### Results: electronic permittivity, longitudinal speed of sound and mean nearest-neighbour distance of crystals of space group Pm-3m

For 7 crystals of space group Pm-3m, we calculated the electronic permittivity, longitudinal speed of sound and mean nearest-neighbour distance with LDA in Quantum ESPRESSO, and the results are collected below.

| crystal | electronic relative permittivity | longitudinal speed of sound (km/s) | mean nearest-neighbour distance (Å) |
|---|---|---|---|
| Ba3PbSe4 | 8.08 | 3.6 | 3.1968 |
| Sr4TeS3 | 5.41 | 4.7 | 3.0437 |
| Li4HI3 | 4.45 | 3.6 | 2.8058 |
| Li4H3I | 4.31 | 5.1 | 2.4581 |
| Li4IBr3 | 3.88 | 3.8 | 2.7278 |
| BaCd3F8 | 2.84 | 4.8 | 2.3550 |
| Ba3CdF8 | 2.58 | 4.6 | 2.4398 |

- On the whole, crystals with a higher electronic permittivity also have a larger mean nearest-neighbour distance, though the trend is not strict.
- One exception is Li4H3I against Li4IBr3: Li4H3I has the higher electronic permittivity (4.31 against 3.88), yet its mean nearest-neighbour distance is smaller, at 2.4581 Å compared with 2.7278 Å.
- Of all the entries, Ba3PbSe4 comes out with the largest mean nearest-neighbour distance (3.1968 Å) and BaCd3F8 with the smallest mean nearest-neighbour distance (2.3550 Å).